Mean nearest-neighbour distance and density of states near the Fermi level of sheets that contain sulfur

This file covers 11 sheets that contain sulfur. Their mean nearest-neighbour distance and density of states near the Fermi level are results of calculations with PBEsol in VASP 6.6.1, not measured values.

```json
[
  {"crystal": "GePb3Se7S", "mean nearest-neighbour distance (Å)": 2.6585, "DOS within 0.2 eV of the Fermi level (states/eV per atom)": 0.3},
  {"crystal": "ZrPbSe2S2", "mean nearest-neighbour distance (Å)": 2.5997, "DOS within 0.2 eV of the Fermi level (states/eV per atom)": 0.2},
  {"crystal": "HfTaSe2S2", "mean nearest-neighbour distance (Å)": 2.5148, "DOS within 0.2 eV of the Fermi level (states/eV per atom)": 0.3},
  {"crystal": "TiMoTe2S2", "mean nearest-neighbour distance (Å)": 2.4869, "DOS within 0.2 eV of the Fermi level (states/eV per atom)": 0.9},
  {"crystal": "Hf2V2Se5S3", "mean nearest-neighbour distance (Å)": 2.4699, "DOS within 0.2 eV of the Fermi level (states/eV per atom)": 0.3},
  {"crystal": "Pt2TeS", "mean nearest-neighbour distance (Å)": 2.4510, "DOS within 0.2 eV of the Fermi level (states/eV per atom)": 0.6},
  {"crystal": "NbWSeS3", "mean nearest-neighbour distance (Å)": 2.4291, "DOS within 0.2 eV of the Fermi level (states/eV per atom)": 0.5},
  {"crystal": "GaAgSeS", "mean nearest-neighbour distance (Å)": 2.4153, "DOS within 0.2 eV of the Fermi level (states/eV per atom)": 0.7},
  {"crystal": "VWSe3S", "mean nearest-neighbour distance (Å)": 2.4110, "DOS within 0.2 eV of the Fermi level (states/eV per atom)": 0.7},
  {"crystal": "SiGeSe2S2", "mean nearest-neighbour distance (Å)": 2.3786, "DOS within 0.2 eV of the Fermi level (states/eV per atom)": 0.2},
  {"crystal": "YVS6", "mean nearest-neighbour distance (Å)": 2.2730, "DOS within 0.2 eV of the Fermi level (states/eV per atom)": 0.4}
]
```

Averaged over the 8 crystals that contain selenium, the density of states near the Fermi level is 0.4 states/eV per atom, while the remaining crystals average 0.6 states/eV per atom. These data do not suggest a clear dependence of the mean nearest-neighbour distance on the density of states near the Fermi level.